**Change in volume per atom, distance to the site's neighbours and substitution energy for a set of point defects in crystals that contain boron**

We calculated the change in volume per atom, distance to the site's neighbours and substitution energy of 14 point defects in crystals that contain boron. The method was SevenNet-0, and the program was SevenNet 0.13.0.

| crystal | crystal structure | defect | change in volume (%) | mean distance to neighbours (Å) | substitution energy (eV) |
|---|---|---|---|---|---|
| TiB | Pnma | Hf-doped, cell of 32 atoms | 1.4 | 2.44 | 0.540 |
| Fe23B6 | Fm-3m | C-doped, cell of 29 atoms | -0.6 | 2.08 | 0.893 |
| MnFe2NiB2 | Fmm2 | Cu-doped, cell of 36 atoms | 1.7 | 2.53 | 0.698 |
| BaGeB2O6 | R-3 | P-doped, cell of 40 atoms | 3.3 | 1.85 | 5.833 |
| ScBSe3 | I-4m2 | Ge-doped, −1.5% biaxial strain in the (001) plane, cell of 25 atoms | 2.3 | 2.58 | -1.221 |
| VB2 | P6/mmm | Fe-doped, cell of 24 atoms | -1.6 | 2.23 | 1.574 |
| AlBSb2 | R3m | Zn-doped, cell of 28 atoms | 4.1 | 2.68 | -1.329 |
| TiCrB4 | P6/mmm | Mg-doped, cell of 24 atoms | 0.6 | 2.37 | 2.346 |
| Rh6Sn5B2 | P-62m | O-doped, cell of 26 atoms | -0.4 | 2.26 | 2.765 |
| LuNi2B2C | I4/mmm | Mn-doped, cell of 30 atoms | 0.2 | 2.07 | 0.268 |
| AlB2N3 | Imm2 | S-doped, cell of 30 atoms | 3.8 | 1.94 | 3.513 |
| Ta3Ru5B2 | P4/mbm | Hf-doped, cell of 40 atoms | 0.3 | 2.69 | -0.464 |
| ThTiB4 | Cmmm | Lu-doped, cell of 24 atoms | -2.2 | 2.86 | -0.136 |
| ThReB4 | Cmmm | W-doped, cell of 24 atoms | 0.4 | 2.44 | -0.270 |

As a rule, the substitution energy is lower where the distance to the site's neighbours is larger. The rule does not always hold. Among the departures from this tendency is Mg-doped TiCrB4. Its distance to the site's neighbours of 2.37 Å exceeds the 2.07 Å of Mn-doped LuNi2B2C, whereas its substitution energy (2.346 eV) is higher than the 0.268 eV found for Mn-doped LuNi2B2C. Lu-doped ThTiB4 and Ge-doped ScBSe3 also break the trend. The distance to the site's neighbours of Lu-doped ThTiB4 is larger, at 2.86 Å against 2.58 Å. But the substitution energy of Lu-doped ThTiB4 is higher, at -0.136 eV against -1.221 eV. We treat the defects as neutral. Atoms are exchanged with the pure elements in the energies given.